Below you'll find band gaps for 10 crystals that contain gallium. These are calculated values. I used SIESTA with PBE. Before these runs, the structures were relaxed with a different method, PBEsol. I didn't calculate the mean atomic mass. It's taken from the formula of each crystal.

| crystal | structure | mean atomic mass (u) | band gap (eV) |
|---|---|---|---|
| Li2AlGaO4 | Pc | 22 | 4.2 |
| MgZnAl3GaO8 | R3m | 26 | 4.1 |
| GaCl2 | Pnna | 47 | 3.5 |
| ScAl2GaN4 | Pm | 28 | 3.3 |
| Ga4As3P | Amm2 | 67 | 0.9 |
| Y2ScGaN4 | R3m | 44 | 0.5 |
| GaIn5N6 | P3m1 | 61 | 0.0 |
| Al2GaBP3N | Amm2 | 30 | 0.0 |
| GaIn3P4 | Cmmm | 67 | 0.0 |
| Ga4NiCu4Ir | P4mm | 78 | 0.0 |

The 4 crystals that contain aluminium have a mean band gap of 2.9 eV. The others average 0.8 eV. Crystals with a larger band gap mostly have a lower mean atomic mass. It's a tendency, not a rule. Compare Ga4As3P with Al2GaBP3N. Ga4As3P has a larger band gap (0.9 eV against 0.0 eV). Its mean atomic mass, though, is higher: 67 u against 30 u.